The table lists the density of states near the Fermi level and c-axis phonon-limited resistivity at 300 K of 10 crystals that contain nitrogen, calculated with PBEsol in the unnamed plane-wave code.

| crystal | structure | DOS within 0.2 eV of the Fermi level (states/eV per atom) | c-axis phonon-limited resistivity at 300 K (μΩ cm) |
|---|---|---|---|
| Ti4CN2 | I4/mmm | 0.6 | 37 |
| TiWN | I4_1md | 0.6 | 54 |
| Zr5C2N3 | P-6m2 | 0.5 | 45 |
| Ti4Al2CN | P-3m1 | 0.4 | 50 |
| ZrTi3N4 | P4/mmm | 0.4 | 22 |
| Zr2CN | R3m | 0.4 | 20 |
| Nb2N | P-31m | 0.4 | 22 |
| Hf2TiN3 | P-3m1 | 0.3 | 17 |
| Zr4CN3 | P4/mmm | 0.3 | 15 |
| HfTi2CN2 | I4mm | 0.3 | 29 |

A higher density of states near the Fermi level tends to go with a higher c-axis phonon-limited resistivity at 300 K. One exception is Zr2CN compared with HfTi2CN2: a higher density of states near the Fermi level (0.4 states/eV per atom against 0.3 states/eV per atom), but a lower c-axis phonon-limited resistivity at 300 K (20 μΩ cm against 29 μΩ cm). TiWN has the highest c-axis phonon-limited resistivity at 300 K in the table, 54 μΩ cm, and Zr4CN3 the lowest c-axis phonon-limited resistivity at 300 K, 15 μΩ cm.